**Calculated formation energy and effective electron mass of crystals of space group Pm**

Calculated with PBEsol in Quantum ESPRESSO 7.5, the formation energy and effective electron mass of 12 crystals of space group Pm are collected in the table below. The mean atomic mass is not a calculated result. It follows directly from the formula.

| crystal | formation energy (eV/atom) | electron mass (mₑ) | mean atomic mass (u) |
|---|---|---|---|
| CaMg7O2F12 | -3.37 | 0.48 | 21 |
| ScAl4Ga2InO12 | -2.60 | 0.36 | 30 |
| Zr2TiPb3O9 | -2.49 | 0.33 | 66 |
| NaLiLa2Sn4O12 | -2.22 | 0.44 | 49 |
| YScAl2N4 | -1.43 | 0.28 | 30 |
| Sc3Al3GaBN8 | -1.25 | 0.32 | 26 |
| Mg3HgSe4 | -0.95 | 0.14 | 74 |
| ScAl3In4N8 | -0.71 | 0.18 | 44 |
| Sc2Ga3InN6 | -0.71 | 0.22 | 41 |
| MgZn8CdSe10 | -0.69 | 0.10 | 72 |
| AlGa2InAs4 | -0.30 | 0.03 | 73 |
| GaIn2BN4 | -0.19 | 0.14 | 46 |

Crystals with a higher formation energy mostly have a smaller effective electron mass, though not in every case. Compare ScAl3In4N8 with Mg3HgSe4. The formation energy of ScAl3In4N8 is higher (-0.71 eV/atom against -0.95 eV/atom), yet its effective electron mass (0.18 mₑ) is larger than that of Mg3HgSe4 (0.14 mₑ). Mean formation energy: -2.67 eV/atom for the 4 crystals that contain oxygen, -0.78 eV/atom for all others. Not all of these crystals are known to be makeable. Calculations of this kind do not settle the question, and some exist only on paper.